### Computed band gap, formation energy and lattice parameter a in crystals of space group I-4

Each of the 11 crystals of space group I-4 below was calculated with mBEEF in VASP, and the table gives the resulting band gap, formation energy and lattice parameter a.

```
crystal	band gap (eV)	formation energy (eV/atom)	a (Å)
NaGaSnS4	2.953	-0.82	6.235
HfSnS4	1.949	-0.91	5.981
LiGaSnS4	2.820	-0.84	5.744
GaAuSnS4	1.253	-0.40	5.685
HfZnCu2Se4	1.267	-0.67	5.685
BeAg2GeS4	2.107	-0.51	5.666
GaAg2BS4	2.185	-0.45	5.612
TiSiO4	4.643	-3.20	5.551
Be2GeSnAs4	1.082	-0.26	5.508
SnSiO4	3.780	-2.28	5.251
SiGeO4	5.548	-2.49	4.973
```

The largest band gap in the set belongs to SiGeO4 at 5.548 eV, the smallest to Be2GeSnAs4 at 1.082 eV. On the whole, the formation energy falls as the band gap rises: where the band gap is larger, the formation energy tends to be lower. Compare NaGaSnS4 and HfSnS4: the band gap is 2.953 eV for NaGaSnS4 and 1.949 eV for HfSnS4, while the formation energy is -0.82 eV/atom and -0.91 eV/atom. So here the larger band gap goes with the higher formation energy. A further case is GaAg2BS4 compared with HfZnCu2Se4. Although GaAg2BS4 has the larger band gap of the two, at 2.185 eV against 1.267 eV, it shows the higher formation energy, -0.45 eV/atom against -0.67 eV/atom.